The table lists the maximum atomic spin moment, change in volume per atom and distance to the site's neighbours of 6 point defects in crystals that contain molybdenum, all calculated with PBE+D3(BJ) in GPAW 26.7.0.

\begin{tabular}{lrrrrr}
\hline
crystal & crystal structure & defect & max. spin moment of an atom (μB) & change in volume (\%) & mean distance to neighbours (Å) \\
\hline
WMoO4 & P-6m2 & 6.25\% Cl & 0.16 & 5.50 & 2.47 \\
VMoSe2S2 & P3m1 & Sb-doped, cell of 24 atoms & 0.71 & -0.05 & 2.78 \\
V2Mo2Se3S5 & P3m1 & 16.7\% As & 0.75 & -1.16 & 2.60 \\
TaMoS4 & P-6m2 & V-doped, cell of 24 atoms & 0.84 & -0.23 & 2.37 \\
MoS2 & P6\_3/mmc & Fe-doped, cell of 24 atoms & 1.78 & -0.53 & 2.33 \\
WMoSe4 & P-6m2 & Fe-doped, −1.6\% biaxial strain in the (0001) plane, cell of 24 atoms & 1.88 & -0.32 & 2.45 \\
\hline
\end{tabular}

The distance to the site's neighbours and the maximum atomic spin moment tend to move in opposite directions: a larger distance to the site's neighbours usually comes with a smaller maximum atomic spin moment. Compare Sb-doped VMoSe2S2 with WMoO4 with 6.25% Cl: a larger distance to the site's neighbours for Sb-doped VMoSe2S2 (2.78 Å against 2.47 Å) comes with a larger maximum atomic spin moment (0.71 μB against 0.16 μB). For the distance to the site's neighbours, the mean is 2.61 Å over the 3 crystals that contain selenium and 2.39 Å over all others.